**Calculated elastic constant C33, elastic constant C13 and longitudinal speed of sound of crystals that contain bismuth**

We calculated the elastic constant C33, elastic constant C13 and longitudinal speed of sound of 12 crystals that contain bismuth with r2SCAN, using the unnamed code, and collected the results in the table below.

| crystal | structure | C33 (GPa) | C13 (GPa) | longitudinal speed of sound (km/s) |
|---|---|---|---|---|
| RbMgBi | P4/nmm | 28.59 | 11.3 | 2.748 |
| Sc2AlBiO6 | R3 | 220.97 | 118.5 | 6.747 |
| Al2BiAs | P3m1 | 123.09 | 24.6 | 4.356 |
| AlGaBi2 | P3m1 | 94.88 | 19.2 | 3.400 |
| In2AgBiSe2 | I-4m2 | 52.13 | 37.9 | 3.184 |
| Al2InBiAs2 | P3m1 | 110.06 | 32.7 | 4.086 |
| Al2GaBiAs2 | P3m1 | 128.28 | 29.5 | 4.559 |
| ThBiTe | P4/nmm | 122.33 | 43.1 | 3.317 |
| CuBiO2 | R-3m | 205.71 | 97.0 | 4.313 |
| CsMgBi | P4/nmm | 22.90 | 9.7 | 2.447 |
| In5Bi2P3 | I-4m2 | 73.53 | 40.5 | 3.743 |
| LiIn2BiS2 | I-4m2 | 34.38 | 30.5 | 3.340 |

Looking at the longitudinal speed of sound, Sc2AlBiO6 comes out on top with 6.747 km/s, and CsMgBi comes last with 2.447 km/s. Broadly speaking, the crystals whose longitudinal speed of sound is higher are also the ones whose elastic constant C33 is higher. For In5Bi2P3 against ThBiTe it works the other way: the higher longitudinal speed of sound belongs to In5Bi2P3 (3.743 km/s against 3.317 km/s), but the elastic constant C33 of In5Bi2P3 is lower (73.53 GPa against 122.33 GPa). The 5 crystals that contain aluminium have a mean longitudinal speed of sound of 4.630 km/s, compared with 3.299 km/s for the others. The longitudinal speed of sound barely differs between ThBiTe (3.317 km/s) and LiIn2BiS2 (3.340 km/s), yet the elastic constant C33 is 122.33 GPa for the first and 34.38 GPa for the second.